### Crystals of space group P6_3/mcm and their calculated bulk modulus, elastic constant C13 and minimum optical phonon frequency

For 7 crystals of space group P6_3/mcm, the bulk modulus, elastic constant C13 and minimum optical phonon frequency given in the table were obtained from MACE-MPA-0 calculations performed with MACE 0.3.16.

\begin{tabular}{lrrr}
\hline
crystal & bulk modulus (GPa) & C13 (GPa) & min. optical phonon at Γ (cm⁻¹) \\
\hline
Hf3Ta2Al3 & 138.34 & 83.2 & 25.62 \\
Zr3Ta2Si3 & 167.10 & 72.1 & 76.33 \\
Zr5Bi3As & 109.69 & 68.8 & 60.93 \\
Zr5Bi3P & 104.58 & 61.8 & 65.26 \\
Zr5Bi3Sb & 99.09 & 60.1 & 50.79 \\
Ta3SnSe6 & 58.15 & 32.1 & 23.93 \\
Li2CS3 & 40.30 & 15.5 & 52.96 \\
\hline
\end{tabular}

A higher elastic constant C13 is mostly found in crystals whose bulk modulus is also higher. For Zr3Ta2Si3 and Hf3Ta2Al3 the tendency does not hold. With 167.10 GPa, the bulk modulus of Zr3Ta2Si3 is higher than the 138.34 GPa of Hf3Ta2Al3, yet its elastic constant C13, 72.1 GPa, is lower than 83.2 GPa.